## Calculated maximum shift of a host atom, defect formation energy and outward shift of the neighbours for phosphorus vacancies

We calculated the maximum shift of a host atom, defect formation energy and outward shift of the neighbours of 7 phosphorus vacancies with PBE, using VASP 6.6.1, and list them in the table.

```
crystal	crystal structure	defect	max. shift of a host atom (Å)	defect formation energy (eV)	mean outward shift of neighbours (Å)
Li3PO4	Pmn2_1	P vacancy, cell of 31 atoms	0.362	16.168	-0.138
AlP	zinc blende	P vacancy, cell of 31 atoms	0.163	4.424	-0.163
Al3SbP2	Cc	P vacancy (site 2 of 2), cell of 35 atoms	0.566	3.917	-0.172
RuP4	P-1	P vacancy (site 4 of 6), cell of 29 atoms	0.299	3.166	0.000
AlAuPt10P2	Pmmm	P vacancy, cell of 27 atoms	0.085	2.797	-0.055
In4SbAsP2	R3m	P vacancy (site 2 of 2), cell of 31 atoms	0.661	1.952	-0.280
AlGaPN	Pmm2	P vacancy, −0.5% biaxial strain in the (001) plane, cell of 31 atoms	0.429	1.181	-0.227
```

The outward shift of the neighbours and the maximum shift of a host atom largely run against each other: a larger outward shift of the neighbours usually comes with a smaller maximum shift of a host atom. One exception is the P vacancy in Li3PO4, which has a larger outward shift of the neighbours than the P vacancy in AlP (-0.138 Å against -0.163 Å) but a larger maximum shift of a host atom (0.362 Å against 0.163 Å). We treat the defects as neutral, and their energies are taken relative to the pure elements with which atoms are exchanged.